Below are the mean nearest-neighbour distance and density of states near the Fermi level of 6 crystals of space group Pmn2_1. They were calculated, not measured. The method was r2SCAN, and the program was the unnamed code. The mean atomic mass was taken from the formula. The calculations do not affect it.

```
crystal   mean nearest-neighbour distance (Å)  DOS within 0.2 eV of the Fermi level (states/eV per atom)  mean atomic mass (u)
Si2GeC                                  2.021                                                        0.1                 35.20
CoAgSi2                                 2.328                                                        0.4                 55.74
HfNbB2                                  2.147                                                        0.3                 73.25
CoAgGe2                                 2.419                                                        0.5                 78.02
CoPtSiGe                                2.347                                                        0.2                 88.68
CoAgSn2                                 2.621                                                        0.5                101.06
```

Where the mean nearest-neighbour distance is larger, the density of states near the Fermi level is mostly higher too. CoPtSiGe and CoAgSi2 go against this tendency. CoPtSiGe has the larger mean nearest-neighbour distance, 2.347 Å against 2.328 Å. Yet its density of states near the Fermi level is lower, 0.2 states/eV per atom against 0.4 states/eV per atom. Compare CoAgSi2 with CoPtSiGe. Their mean nearest-neighbour distances nearly match, 2.328 Å against 2.347 Å. Their densities of states near the Fermi level, 0.4 states/eV per atom and 0.2 states/eV per atom, are clearly apart. Taken together, the 3 crystals that contain silver average 0.5 states/eV per atom in density of states near the Fermi level. The remaining crystals average 0.2 states/eV per atom.